# A table of lattice parameter a, formation energy and density for crystals of space group Fm-3m that contain tungsten

Below are 10 crystals of space group Fm-3m that contain tungsten with their lattice parameter a, formation energy and density, each calculated with PBEsol using SIESTA 5.4.2.

\begin{tabular}{lrrr}
\hline
crystal & a (Å) & formation energy (eV/atom) & density (g/cm³) \\
\hline
AuW3 & 6.38 & 0.5511 & 19.2 \\
Au3W & 6.44 & 0.5150 & 19.3 \\
Ba2NiWSe6 & 9.91 & -0.8528 & 6.8 \\
Ba2NiWS6 & 9.41 & -1.1697 & 5.7 \\
K2WCl6 & 9.69 & -1.4977 & 3.5 \\
Rb2WCl6 & 9.85 & -1.5380 & 3.9 \\
RbKW2O6 & 7.88 & -2.3762 & 8.0 \\
Ba2NiWO6 & 8.03 & -2.5229 & 7.9 \\
Sr2ZnWO6 & 7.94 & -2.6750 & 6.9 \\
Ba2ZnWO6 & 8.10 & -2.6953 & 7.7 \\
\hline
\end{tabular}

The lattice parameter a spans from 6.38 Å for AuW3 to 9.91 Å for Ba2NiWSe6. On the whole, a higher density goes with a smaller lattice parameter a, but not in every case. The trend does not hold for Ba2NiWSe6 and K2WCl6. With 6.8 g/cm³ against 3.5 g/cm³, Ba2NiWSe6 has the higher density, and still its lattice parameter a, at 9.91 Å, is larger than that of K2WCl6, at 9.69 Å. Along Ba2NiWO6 8.03 Å, Ba2NiWS6 9.41 Å, Ba2NiWSe6 9.91 Å, where one element moves down its group and the rest stays the same, the lattice parameter a goes up at every step. Whether all of these crystals can actually be made is not something these calculations tell us. Some exist only on paper.